For 10 crystals of space group P312 that contain oxygen, the lattice parameter c, elastic constant C11 and minimum direct gap below were calculated with PBE in VASP 6.6.1.

```
crystal   c (Å)  C11 (GPa)  minimum direct gap (eV)
KAuSeO6    6.11     160.59                    1.468
BaNbAsO6   5.75     200.45                    2.034
TaPbAsO6   5.43     224.66                    1.486
NbPbAsO6   5.42     213.12                    1.256
SrNbAsO6   5.40     219.73                    2.331
CaNbAsO6   5.07     238.81                    2.482
CdMoSnO6   4.85     214.52                    2.113
LiNiIO6    4.83     219.43                    1.201
LiPdClO6   4.73     241.20                    1.486
LiPtClO6   4.72     251.86                    1.158
```

As a rule, a larger lattice parameter c goes with a lower elastic constant C11 in this table. TaPbAsO6 runs against this: its lattice parameter c is larger than that of CdMoSnO6 (5.43 Å against 4.85 Å), but its elastic constant C11 is higher (224.66 GPa against 214.52 GPa). The 3 crystals that contain lithium have a mean elastic constant C11 of 237.50 GPa, the others one of 210.27 GPa.